## Crystals of space group P3m1, calculated band gaps

This table covers 9 crystals of space group P3m1. Listed are band gaps, calculated at the PBE0 level with PySCF. Geometries come from an earlier relaxation with PBEsol. Mean atomic mass comes directly from the chemical formula, not from the calculations.

```
crystal,band gap (eV),mean atomic mass (u)
Pb2TeS,0.94,143.51
AlGa2SbAs2,1.05,73.01
GaIn3As2P2,1.32,78.25
In4AsP3,1.67,78.39
B2PN,1.83,16.65
Si5Ge,2.01,35.51
YInN2,2.20,57.94
Al2GaAsP2,2.83,43.43
SiC3,2.88,16.03
```

Band gap is largest for SiC3 (2.88 eV) and smallest for Pb2TeS (0.94 eV). The table shows a tendency for mean atomic mass to be lower where band gap is larger. An exception: In4AsP3 has a band gap of 1.67 eV against 1.05 eV for AlGa2SbAs2, so the larger value, but a mean atomic mass of 78.39 u against 73.01 u, which is higher. YInN2 and B2PN also break the tendency. YInN2 has the larger band gap of the two, 2.20 eV against 1.83 eV, but its mean atomic mass of 57.94 u is higher than the 16.65 u of B2PN.